Collected here are 18 crystals of space group Cmmm together with their minimum optical phonon frequency, volume per atom and maximum zone-centre phonon frequency without LO shift, as calculated in LAMMPS 22 Jul 2025 with EAM.

```
crystal,min. optical phonon at Γ (cm⁻¹),volume per atom (Å³),"max. phonon at Γ, no LO shift (cm⁻¹)"
TiAl2,202,16.607,398.89
FeNi7,125,10.977,318.12
FeCo2Ni,117,11.163,313.54
Fe2Ni5Pt,104,11.264,303.86
Fe5Co3Ni2,117,11.373,297.11
Al7Ag,88,16.658,296.97
FeNi2Pt,76,11.445,291.95
Fe4Ni3Pt,88,11.456,290.01
Ni9PdPt2,66,11.617,289.16
NiCu7,106,11.716,285.97
TiW,99,16.791,284.65
FeCoPd2,55,13.229,254.88
Fe9Pd2Pt,59,12.425,253.82
FePd3,74,14.005,237.76
TaMo,121,16.637,224.10
AgW,54,17.019,195.64
ZrTa,75,20.256,195.20
TaAg,45,18.085,166.95
```

The volume per atom and the maximum zone-centre phonon frequency without LO shift largely run against each other: a larger volume per atom usually comes with a lower maximum zone-centre phonon frequency without LO shift. Not every pair fits, however. Compared with FeNi2Pt, TiAl2 has the larger volume per atom, 16.607 Å³ against 11.445 Å³, and still its maximum zone-centre phonon frequency without LO shift of 398.89 cm⁻¹ is higher than the 291.95 cm⁻¹ of FeNi2Pt. A mean volume per atom of 18.326 Å³ belongs to the 3 crystals that contain tantalum, and one of 13.183 Å³ to all the others.